**Computed elastic constant C33, elastic constant C13, isotopically pure lattice thermal conductivity at 300 K and elastic constant C11 for a set of crystals of space group P3m1**

Listed below are 9 crystals of space group P3m1 and their elastic constant C33, elastic constant C13, isotopically pure lattice thermal conductivity at 300 K and elastic constant C11, each computed in UPET 0.3.1 with PET-OMat-S+D3(BJ).

| crystal | C33 (GPa) | C13 (GPa) | lattice thermal conductivity at 300 K, single isotopes (W/(m K)) | C11 (GPa) |
|---|---|---|---|---|
| Ga5InAs6 | 137.8 | 29.86 | 14 | 110.49 |
| ScInN2 | 159.8 | 101.40 | 60 | 216.36 |
| Ga5InSb6 | 98.4 | 25.61 | 6 | 82.56 |
| Zn2BeS3 | 165.8 | 47.26 | 24 | 137.73 |
| GaInP2 | 157.0 | 35.09 | 41 | 119.70 |
| Al3As2P | 151.7 | 41.29 | 50 | 140.72 |
| GaInBP3 | 211.7 | 56.22 | 9 | 133.55 |
| Al2AsP | 164.4 | 38.92 | 48 | 141.50 |
| Ga5InP6 | 172.6 | 35.79 | 43 | 137.08 |

In general, the elastic constant C11 is higher where the isotopically pure lattice thermal conductivity at 300 K is higher. Compare Ga5InAs6 and GaInBP3: the isotopically pure lattice thermal conductivity at 300 K is higher for Ga5InAs6 (14 W/(m K) against 9 W/(m K)), whereas the elastic constant C11 of Ga5InAs6 is lower (110.49 GPa against 133.55 GPa). This does not follow the tendency. The mean isotopically pure lattice thermal conductivity at 300 K is 23 W/(m K) among the 5 crystals that contain gallium and 46 W/(m K) among those that do not. Of the crystals listed, ScInN2 has the highest isotopically pure lattice thermal conductivity at 300 K, 60 W/(m K), and Ga5InSb6 has the lowest isotopically pure lattice thermal conductivity at 300 K, 6 W/(m K). A steady decrease of the isotopically pure lattice thermal conductivity at 300 K is observed on going down the group in Ga5InP6 43 W/(m K), Ga5InAs6 14 W/(m K), Ga5InSb6 6 W/(m K).